### Computed values for crystals of space group P-3m1: minimum direct gaps

The table covers 11 crystals of space group P-3m1. Its columns give the minimum direct gaps, as calculated with HSE06 in Quantum ESPRESSO. All structures were first relaxed with r2SCAN. The values were then calculated on these structures. Unlike the other values, the mean atomic mass follows directly from the formula.

```
crystal     mean atomic mass (u)  minimum direct gap (eV)
La2O3                         65                    5.405
LaScAl2O6                     33                    5.272
La2SO2                        68                    4.416
Sr3HfTi2O9                    45                    3.959
Ba3HfTi2O9                    55                    3.703
Mg3P2                         27                    2.672
KIrS2                         74                    2.517
NaIrS2                        70                    2.390
LiIrS2                        66                    2.386
Sc3C2I                        48                    1.447
Sc3C2Br                       40                    1.378
```

- The smallest minimum direct gap is found for Sc3C2Br, with 1.378 eV. The largest is found for La2O3, with 5.405 eV.
- These crystals show no clear trend in the minimum direct gap with the mean atomic mass.
- Down the group, the minimum direct gap rises at each step: LiIrS2 2.386 eV, NaIrS2 2.390 eV, KIrS2 2.517 eV.
- The 3 crystals that contain lanthanum have a mean minimum direct gap of 5.031 eV. The others have a mean of 2.557 eV.
- The mean atomic mass is almost equal for La2O3 (65 u) and LiIrS2 (66 u). The minimum direct gap is not: 5.405 eV against 2.386 eV.